The table below gives the extinction coefficient at 589 nm, onset of strong absorption and reflectance at 589 nm of 11 crystals that contain copper. All values were calculated with r2SCAN in VASP.

\begin{tabular}{lrrrr}
\hline
crystal & structure & extinction coefficient at 589 nm & onset of absorption above 10 per μm (eV) & reflectance at 589 nm (\%) \\
\hline
CuBS2 & I-42d & 0.000 & 3.231 & 26 \\
CuTeCN & P6\_3mc & 0.214 & 3.035 & 20 \\
CuBSeS & I2\_12\_12\_1 & 0.004 & 2.936 & 28 \\
AlCuS2 & Pmn2\_1 & 0.197 & 2.838 & 24 \\
ScCuS2 & P-4m2 & 0.115 & 2.234 & 34 \\
ZnCuAgSiSe4 & I-4 & 0.465 & 2.110 & 27 \\
CuSiSbS & R3m & 0.782 & 1.805 & 36 \\
Zn2Cu4SiGeSe8 & Amm2 & 0.637 & 1.633 & 27 \\
Cu2HgGeTeS3 & Cm & 1.123 & 1.520 & 32 \\
CdCu2SiTe4 & Aem2 & 0.731 & 1.452 & 31 \\
CdCu2SiTe4 & Ama2 & 0.790 & 1.350 & 31 \\
\hline
\end{tabular}

Crystals with a higher extinction coefficient at 589 nm mostly have a lower onset of strong absorption. The tendency does not hold for CuTeCN and ScCuS2. With 0.214 against 0.115, CuTeCN has the higher extinction coefficient at 589 nm, but with 3.035 eV against 2.234 eV, its onset of strong absorption is higher.

The highest onset of strong absorption in the table belongs to CuBS2, at 3.231 eV. The lowest belongs to CdCu2SiTe4 (Ama2), at 1.350 eV. Averaged over the 5 crystals that contain silicon, the onset of strong absorption is 1.670 eV. The remaining crystals give a mean of 2.632 eV.